# Crystals that contain sulfur: band gap and maximum zone-centre phonon frequency without LO shift

For 8 crystals that contain sulfur, the table gives band gap and maximum zone-centre phonon frequency without LO shift as calculated with PBE in VASP.

```
crystal           band gap (eV)  max. phonon at Γ, no LO shift (cm⁻¹)
SrHfSb2S2 (P4mm)           0.00                                 274.7
Cd2TeS (P-4m2)             0.45                                 218.3
ZnCd2S3 (Imm2)             1.23                                 298.1
Mg2TeS (P-4m2)             1.67                                 292.7
Al2SeS (Pmn2_1)            1.77                                 458.2
LaLuS3 (P3m1)              2.08                                 277.9
LiAl5S8 (F-43m)            2.20                                 453.6
KLi2PS4 (I-42m)            2.46                                 519.0
```

- KLi2PS4 has the largest band gap, 2.46 eV, and SrHfSb2S2 the smallest, 0.00 eV.
- The maximum zone-centre phonon frequency without LO shift mostly rises with the band gap: a larger band gap tends to mean a higher maximum zone-centre phonon frequency without LO shift.
- Against this tendency, LaLuS3 has a larger band gap than ZnCd2S3 (2.08 eV against 1.23 eV) and yet a lower maximum zone-centre phonon frequency without LO shift (277.9 cm⁻¹ against 298.1 cm⁻¹).